## Mean nearest-neighbour distance and net spin moment per atom of crystals that contain chromium

10 crystals that contain chromium. Columns: mean nearest-neighbour distance and net spin moment per atom. Values calculated with LDA, run in VASP 6.6.1. Mean atomic mass: taken from the formula, not computed.

```
crystal,mean nearest-neighbour distance (Å),net moment per atom (μB),mean atomic mass (u)
CrSb (NiAs type),2.6523,1.15,87
MnCrAl2 (Heusler),2.5310,1.05,40
ZrCrN2 (P4/mmm),2.1605,0.67,43
Cr3SnO8 (C2/m),1.8850,0.50,34
TaNbCr2CN3 (P4mm),2.0984,0.43,54
Cr2CO (R-3m),1.9837,0.35,33
Cr3Te (Fm-3m),2.5588,0.21,71
Sr2CrMoO6 (P4/mmm),2.0542,0.19,42
Cr2O3 (R-3c),1.9080,0.00,30
NaCrO2 (C2/m),2.0534,0.00,27
```

Where the mean nearest-neighbour distance is larger, the mean atomic mass is mostly higher too. NaCrO2 and Cr3SnO8 go against the trend. Mean nearest-neighbour distance: 2.0534 Å and 1.8850 Å. Mean atomic mass: 27 u and 34 u, so the mean atomic mass of NaCrO2 is lower. CrSb has the largest mean nearest-neighbour distance in the table, 2.6523 Å. Cr3SnO8 has the smallest, 1.8850 Å.